# Mean nearest-neighbour distance and surface energy calculated for films with (010) faces

The table below gives the mean nearest-neighbour distance and surface energy of 13 films with (010) faces. All values were obtained from SevenNet-l3i5 calculations carried out in SevenNet.

```
crystal          crystal structure    film  mean nearest-neighbour distance (Å)  surface energy (J/m²)
Al2GaBi3(010)                 Imm2  20.2 Å                               2.7676                    0.3
MgZn2CdTe4(010)                 Cm  11.2 Å                               2.6886                    0.2
AlMo3(010)                    Immm   8.8 Å                               2.6628                    2.3
TaWSi4(010)                   Cmmm   4.0 Å                               2.6031                    1.2
Cd4Se3S(010)                    Cm   4.3 Å                               2.5438                    0.2
ZrTiSi2(010)                Pmc2_1  15.5 Å                               2.5403                    2.0
Ni3Pd(010)                  P2_1/m   5.4 Å                               2.4643                    1.9
CaZrCo4Si4(010)               C2/m   7.6 Å                               2.3257                    1.8
MnCoP(010)                    Pnma   6.9 Å                               2.2513                    2.0
ZrHfO4(010)                   Pmmn   5.4 Å                               2.0762                    1.6
Au2O3(010)                    Fdd2   6.4 Å                               1.9866                    0.9
MgZn2O3(010)                Cmc2_1  17.0 Å                               1.9627                    0.9
AlInCu2O4(010)                C2/m   6.2 Å                               1.8689                    0.7
```

Separating the table into the 3 crystals that contain zirconium and the others gives mean surface energies of 1.8 J/m² and 1.1 J/m² respectively. The surface energy gives no useful indication of the mean nearest-neighbour distance for the crystals listed here.